# Crystals of space group Amm2: mean nearest-neighbour distance and density

Given below are mean nearest-neighbour distance and density of 15 crystals of space group Amm2, as calculated with r2SCAN using VASP. The mean atomic mass is not a calculated result. It follows from the formula.

| crystal | mean atomic mass (u) | mean nearest-neighbour distance (Å) | density (g/cm³) |
|---|---|---|---|
| TiSi3C4 | 22.5 | 1.9035 | 3.391 |
| Al2Ga2SbP3 | 51.0 | 2.4029 | 3.780 |
| ZrTi3Si8 | 38.3 | 2.5026 | 4.277 |
| Sc2Al3InN6 | 30.8 | 2.0480 | 5.007 |
| Ti6BC3 | 33.4 | 2.1596 | 5.064 |
| MgZn3Te4 | 91.4 | 2.6659 | 5.086 |
| In4Sb3P | 106.9 | 2.7056 | 5.426 |
| CdAu2GeSe4 | 111.9 | 2.4955 | 7.038 |
| FeCoNi6B4 | 42.5 | 2.0969 | 8.162 |
| In7Au4Sb | 142.8 | 2.8433 | 9.832 |
| MnFeNi9Pt | 69.5 | 2.4816 | 10.169 |
| TaNb2CN2 | 67.8 | 2.2327 | 10.189 |
| La3GaIn2Pt3 | 144.6 | 2.8891 | 10.313 |
| VWB2 | 64.1 | 2.0521 | 10.988 |
| NbW | 138.4 | 2.7604 | 13.663 |

Of all entries, NbW has the highest density (13.663 g/cm³) and TiSi3C4 the lowest (3.391 g/cm³). A tendency is seen: as the mean atomic mass rises, the density mostly rises with it. The trend is not followed by CdAu2GeSe4 and VWB2. The mean atomic mass of CdAu2GeSe4 is higher (111.9 u, against 64.1 u for VWB2), while the density of CdAu2GeSe4, at 7.038 g/cm³, is lower than the 10.988 g/cm³ of VWB2. CdAu2GeSe4 has the heavier atoms but is still less dense than VWB2. Its atoms take up more room (26.4 Å³ against 9.7 Å³ per atom), and density is mean atomic mass over volume per atom. That explains the difference. Averaged over the 3 crystals that contain titanium, the density is 4.244 g/cm³. Over the remaining crystals it is 8.304 g/cm³.